Calculated maximum atomic spin moment and density of crystals that contain manganese

Here are the calculated maximum atomic spin moment and density of 10 crystals that contain manganese. Method: PBE+U, run in VASP.

| crystal | max. spin moment of an atom (μB) | density (g/cm³) |
|---|---|---|
| CsMnF3 (cubic perovskite) | 4.7 | 4.779 |
| ZrMnO3 (R-3) | 4.6 | 5.104 |
| MnGeO3 (R-3) | 4.6 | 5.323 |
| TiMnO3 (R-3) | 4.6 | 4.370 |
| MnCoO2 (R-3m) | 4.6 | 5.788 |
| MnCdTe2 (Cm) | 4.6 | 5.012 |
| MnCdSe2 (Cm) | 4.6 | 4.760 |
| MnCdS2 (Cm) | 4.5 | 3.904 |
| NaMn2InTe4 (I-42m) | 4.5 | 4.322 |
| MnZn6O8 (Fm-3m) | 3.2 | 6.267 |

Of all crystals here, MnZn6O8 has the highest density (6.267 g/cm³) and MnCdS2 the lowest density (3.904 g/cm³). There is no clear trend between density and maximum atomic spin moment among these crystals.